### The effective electron mass and band gap of crystals of three elements as calculated

The table below lists the effective electron mass and band gap of 9 crystals of three elements, as I calculated them with vdW-DF-cx in SIESTA. All calculations start from structures that I relaxed earlier with r2SCAN. No calculation was needed for the mean atomic mass, since the formula fixes it.

\begin{tabular}{lrrr}
\hline
crystal & mean atomic mass (u) & electron mass (mₑ) & band gap (eV) \\
\hline
Al2ClF5 (I4/mmm) & 23.1 & 0.483 & 4.511 \\
Al5InN6 (Cm) & 27.8 & 0.318 & 2.813 \\
SnSiO4 (P2) & 35.1 & 0.637 & 2.740 \\
ScInO3 (P3m1) & 41.6 & 0.342 & 2.139 \\
Al2Cl3F3 (Fmmm) & 27.2 & 0.365 & 2.107 \\
TaNbO5 (Cmcm) & 50.6 & 0.380 & 1.179 \\
TaSbO5 (Cmcm) & 54.7 & 0.406 & 0.987 \\
Al2Cl5F (I4/mmm) & 31.3 & 0.236 & 0.722 \\
GaInP2 (P3m1) & 61.6 & 0.088 & 0.653 \\
\hline
\end{tabular}

The band gap ranges from 0.653 eV for GaInP2 to 4.511 eV for Al2ClF5. I find that a higher mean atomic mass usually goes with a smaller band gap here. One deviation concerns SnSiO4 and Al2Cl3F3: with 35.1 u against 27.2 u, SnSiO4 has the higher mean atomic mass, yet its band gap, 2.740 eV, is larger than the 2.107 eV of Al2Cl3F3.